## The volume per atom, minimum optical phonon frequency and elastic constant C11 of crystals of space group P3m1

What follows is a table of 14 crystals of space group P3m1. For each, the volume per atom, minimum optical phonon frequency and elastic constant C11 come from calculations with PET-OMAD-S, carried out in UPET.

<table>
<tr><th>crystal</th><th>volume per atom (Å³)</th><th>min. optical phonon at Γ (cm⁻¹)</th><th>C11 (GPa)</th></tr>
<tr><td>Ti2NbCN2</td><td>9.906</td><td>154</td><td>462.9</td></tr>
<tr><td>Zr3Hf3Al6C10</td><td>11.879</td><td>47</td><td>391.4</td></tr>
<tr><td>BeCd3Se2S2</td><td>23.564</td><td>29</td><td>76.8</td></tr>
<tr><td>Zn3CdTeS3</td><td>22.684</td><td>34</td><td>95.4</td></tr>
<tr><td>MgZnTe2</td><td>30.615</td><td>37</td><td>61.7</td></tr>
<tr><td>InBSb2</td><td>25.038</td><td>38</td><td>70.1</td></tr>
<tr><td>InBiS2</td><td>37.154</td><td>31</td><td>16.3</td></tr>
<tr><td>PdPtSbP</td><td>18.053</td><td>55</td><td>149.5</td></tr>
<tr><td>TiMo3CN3</td><td>9.824</td><td>120</td><td>543.5</td></tr>
<tr><td>Ga2InSbN2</td><td>16.816</td><td>36</td><td>189.3</td></tr>
<tr><td>ZrHf2BC2</td><td>12.899</td><td>119</td><td>377.9</td></tr>
<tr><td>Y3Sc2InP6</td><td>20.487</td><td>55</td><td>155.2</td></tr>
<tr><td>Ta2NbSi3C6</td><td>12.207</td><td>52</td><td>347.4</td></tr>
<tr><td>In2BP3</td><td>20.538</td><td>44</td><td>102.6</td></tr>
</table>

The largest volume per atom belongs to InBiS2 (37.154 Å³), while TiMo3CN3 has the smallest (9.824 Å³). Crystals with a larger volume per atom tend to have a lower elastic constant C11. One exception is ZrHf2BC2. Its volume per atom of 12.899 Å³ is larger than the 12.207 Å³ of Ta2NbSi3C6, but its elastic constant C11, at 377.9 GPa, is higher than that of Ta2NbSi3C6, at 347.4 GPa. It is worth keeping in mind that such calculations cannot tell whether every one of these crystals can be produced. Some of them are known only from theory.